**Calculated band gap, ionisation energy and electron affinity for films with (001) faces that contain oxygen**

The table below lists the band gap, ionisation energy and electron affinity of 13 films with (001) faces that contain oxygen, all calculated with LDA in GPAW. The geometries used here come from an earlier relaxation with PBEsol.

```
crystal      crystal structure                    film  band gap (eV)  ionisation energy (eV)  electron affinity (eV)
Ta2O5(001)                C2/c                  13.4 Å          2.642                     8.7                     6.1
SiO2(001)             P4_32_12                   7.0 Å          3.557                     8.3                     4.8
SiGeO4(001)               P2_1                   7.0 Å          3.074                     8.1                     5.0
GeSnO4(001)             P2_1/c                  10.2 Å          0.791                     7.4                     6.6
TaAlO4(001)               C2/m                  12.3 Å          3.604                     7.2                     3.6
AlGaO3(001)               C2/m                  11.1 Å          1.871                     7.0                     5.1
SnO2(001)             P4_2/mnm                   8.0 Å          0.502                     6.8                     6.3
HfO2(001)                    –  10 Å, O at the surface          3.421                     6.2                     2.8
TiO2(001)               rutile                   4.4 Å          1.257                     5.7                     4.4
ZrO2(001)                    –  8 Å, Zr at the surface          2.963                     5.5                     2.5
HfSO(001)                P2_13                  11.3 Å          1.944                     5.4                     3.4
CaMgO4(001)             P2_1/c                   5.2 Å          3.100                     5.0                     1.9
NaLaO2(001)           I4_1/amd                  14.2 Å          2.143                     3.5                     1.4
```

Ta2O5(001) has the highest ionisation energy in the table at 8.7 eV, while NaLaO2(001) has the lowest at 3.5 eV. There is a general tendency for the ionisation energy to be higher where the electron affinity is larger, with some exceptions. One pair that goes against the trend is SnO2(001) and SiO2(001). The electron affinity is 6.3 eV for SnO2(001) and 4.8 eV for SiO2(001), while the ionisation energy is 6.8 eV and 8.3 eV, so the ionisation energy of SnO2(001) is lower despite its larger electron affinity.